This data set lists the shear modulus, Poisson's ratio and Debye temperature of 12 crystals that contain tungsten, all calculated with EAM in LAMMPS.

| crystal | shear modulus (GPa) | Poisson's ratio | elastic Debye temperature (K) |
|---|---|---|---|
| Ta2W2Mo (Fmm2) | 106 | 0.3146 | 330 |
| TiTaW2 (Cmm2) | 87 | 0.3133 | 316 |
| AgW4 (I4/mmm) | 113 | 0.3094 | 337 |
| Ta2W2Mo3 (C2/m) | 114 | 0.3060 | 364 |
| TaWMo4 (Cmmm) | 117 | 0.3056 | 397 |
| TaW3Mo (Fmm2) | 127 | 0.3000 | 360 |
| ReW3 (P2/m) | 207 | 0.2980 | 430 |
| W3Mo4 (R3m) | 137 | 0.2977 | 415 |
| TaW7 (Cmmm) | 143 | 0.2904 | 361 |
| TaW7 (Pm-3) | 136 | 0.2896 | 355 |
| TaW7 (Im-3m) | 144 | 0.2886 | 363 |
| AlW7 (P2/m) | 123 | 0.2860 | 355 |

Looking at the shear modulus and the Poisson's ratio side by side, one tends to fall as the other rises: a higher shear modulus mostly comes with a lower Poisson's ratio. Set against AlW7, ReW3 breaks the pattern: with 207 GPa its shear modulus is higher than the 123 GPa of AlW7, but with 0.2980 its Poisson's ratio is higher than the 0.2860 of AlW7.